Lattice parameter a and formation energy for a set of crystals of space group I-42d that contain phosphorus

The table lists lattice parameter a and formation energy for 17 crystals of space group I-42d that contain phosphorus. All values were calculated with PET-MAD-S 1.6 in UPET.

| crystal | a (Å) | formation energy (eV/atom) |
|---|---|---|
| GePbP2 | 6.74 | 0.0803 |
| SiPbP2 | 6.65 | -0.0475 |
| GeSnP2 | 6.56 | 0.1713 |
| SiSnP2 | 6.49 | 0.0622 |
| CdPbP2 | 6.02 | 0.0144 |
| In2AsP | 6.00 | -0.3777 |
| CdSnP2 | 5.94 | -0.1819 |
| MgGeP2 | 5.79 | -0.4016 |
| CdGeP2 | 5.78 | -0.1671 |
| CdSiP2 | 5.70 | -0.2820 |
| BeSnP2 | 5.41 | -0.2940 |
| ZnSiP2 | 5.38 | -0.4080 |
| CuSiP2 | 5.26 | -0.1806 |
| NaPN2 | 4.96 | -0.8366 |
| AgPN2 | 4.89 | -0.2023 |
| LiPN2 | 4.53 | -0.9889 |
| CuPN2 | 4.46 | -0.2919 |

The lattice parameter a and the formation energy tend to increase together in this table. In2AsP and CuSiP2 go against this tendency. In2AsP has the larger lattice parameter a of the two (6.00 Å against 5.26 Å). Yet its formation energy is lower: -0.3777 eV/atom against -0.1806 eV/atom. The 4 crystals that contain nitrogen have a mean lattice parameter a of 4.71 Å. The others have a mean of 5.98 Å.